## A table of defect formation energy and outward shift of the neighbours for platinum vacancies in crystals that contain sulfur

Here we look at 8 platinum vacancies in crystals that contain sulfur. Their defect formation energy and outward shift of the neighbours, given in the table, come from calculations with PBE+D3(BJ) carried out in the unnamed code.

```
crystal,crystal structure,defect,defect formation energy (eV),mean outward shift of neighbours (Å)
TiPtS4,P-3m1,"Pt vacancy, cell of 23 atoms",3.9,-0.13
PtSnSe2S2,Pm,"Pt vacancy, cell of 23 atoms",3.1,0.11
TiPt3Se7S,Pm,"Pt vacancy (next to 2 S and 4 Se), cell of 23 atoms",3.0,-0.06
Pt3SnSe7S,Pm,"Pt vacancy (next to 1 S and 5 Se), cell of 23 atoms",3.0,-0.10
Pt3Se4S2,P3m1,"Pt vacancy (site 2 of 3), cell of 35 atoms",2.8,0.10
PtSeS,P3m1,"Pt vacancy (site 3 of 4), cell of 35 atoms",2.8,0.07
Pt2Se3S,P-3m1,"Pt vacancy (site 1 of 3), cell of 35 atoms",2.5,0.03
PtTeS,P-3m1,"Pt vacancy (next to 6 Te), cell of 23 atoms",1.7,-0.11
```

The defect formation energy is highest for the Pt vacancy in TiPtS4, at 3.9 eV, and lowest for the Pt vacancy in PtTeS, at 1.7 eV. No clear connection between the outward shift of the neighbours and the defect formation energy can be read from these values.